This section collects minimum direct gaps for 7 crystals that contain niobium. The values are results of DD-RSH-CAM calculations carried out with VASP 6.6.1. These calculations start from structures that had previously been relaxed with HSE06. The mean atomic mass listed in the table is not a calculated result. It follows directly from the chemical formula.

```
crystal    structure  minimum direct gap (eV)  mean atomic mass (u)
BaNbNO2         P4mm                    4.027                    55
Ba2NbGaO6     P4/mmm                    3.478                    53
RbNbO3          P4mm                    5.618                    45
KNbO3           P4mm                    4.804                    36
NaNbO3          P4mm                    5.074                    33
NbAlO4          C2/m                    7.095                    31
LiNbO3          P4mm                    5.431                    30
```

- The mean atomic mass and the minimum direct gap tend to move in opposite directions: a higher mean atomic mass usually comes with a smaller minimum direct gap.
- Against this trend, RbNbO3 has a higher mean atomic mass than NaNbO3 (45 u versus 33 u), and still the minimum direct gap of RbNbO3 is larger: 5.618 eV against 5.074 eV.
- The series LiNbO3 5.431 eV, NaNbO3 5.074 eV, KNbO3 4.804 eV, RbNbO3 5.618 eV replaces one element by the next one down the same group, and the minimum direct gap does not change in a single direction.